**Computed ionisation energy and band gap for films with (10-10) faces**

Listed below are 9 films with (10-10) faces together with their ionisation energy and band gap, as calculated with PBE using GPAW 26.7.0. Before these calculations, all structures were relaxed with PBEsol.

```
crystal         crystal structure                    film  ionisation energy (eV)  band gap (eV)
ZnTe(10-10)                P6_422                   9.9 Å                   4.826           1.03
SiC(10-10)               wurtzite        16.0 Å, H-capped                   4.835           2.61
GaN(10-10)               wurtzite                  13.8 Å                   5.719           1.75
InSb(10-10)              wurtzite                  15.9 Å                   4.349           0.48
AlGa2N3(10-10)                  –  8 Å, Al at the surface                   5.443           1.87
Sr2MgH6(10-10)              P-3m1                   9.4 Å                   2.761           1.54
LiAuF6(10-10)                 R-3                   5.8 Å                   7.773           0.54
Ga3As2P(10-10)                  –  10 Å, P at the surface                   5.177           1.22
Sc2GaN3(10-10)              P-3m1                  10.8 Å                   4.302           1.09
```

With 7.773 eV, the ionisation energy of LiAuF6(10-10) is the highest in the table. That of Sr2MgH6(10-10), 2.761 eV, is the lowest. Here the ionisation energy varies without clear regard to the band gap.